Calculated bulk modulus, elastic constant C33, mean nearest-neighbour distance and elastic constant C44 of crystals that contain zirconium

The table lists the bulk modulus, elastic constant C33, mean nearest-neighbour distance and elastic constant C44 of 8 crystals that contain zirconium, calculated with MACE-MPA-0 in MACE.

| crystal | structure | bulk modulus (GPa) | C33 (GPa) | mean nearest-neighbour distance (Å) | C44 (GPa) |
|---|---|---|---|---|---|
| Zr2Hf3CN4 | R3m | 263 | 430.8 | 2.27 | 164.42 |
| ZrNbCN | P4/mmm | 289 | 484.5 | 2.26 | 105.04 |
| ZrO2 | P4_2/mnm | 196 | 418.1 | 2.13 | 86.98 |
| Zr2GaBiTe2 | P-4m2 | 80 | 144.6 | 2.96 | 53.92 |
| ZrCo2Pt2 | I4/mmm | 164 | 242.7 | 2.59 | 40.03 |
| ZrTaGe2 | P4/mmm | 134 | 328.8 | 2.66 | 31.24 |
| ZrSn3S8 | R-3m | 37 | 76.4 | 2.60 | 19.72 |
| ZrGe5Sn4 | R3m | 49 | 85.9 | 2.61 | 3.38 |

Of all entries, the mean nearest-neighbour distance was largest for Zr2GaBiTe2 (2.96 Å) and smallest for ZrO2 (2.13 Å). Where the bulk modulus was higher, the mean nearest-neighbour distance was usually smaller. A counterexample was Zr2GaBiTe2 compared with ZrSn3S8. Its bulk modulus of 80 GPa exceeded the 37 GPa of ZrSn3S8, but its mean nearest-neighbour distance of 2.96 Å was larger than the 2.60 Å of ZrSn3S8.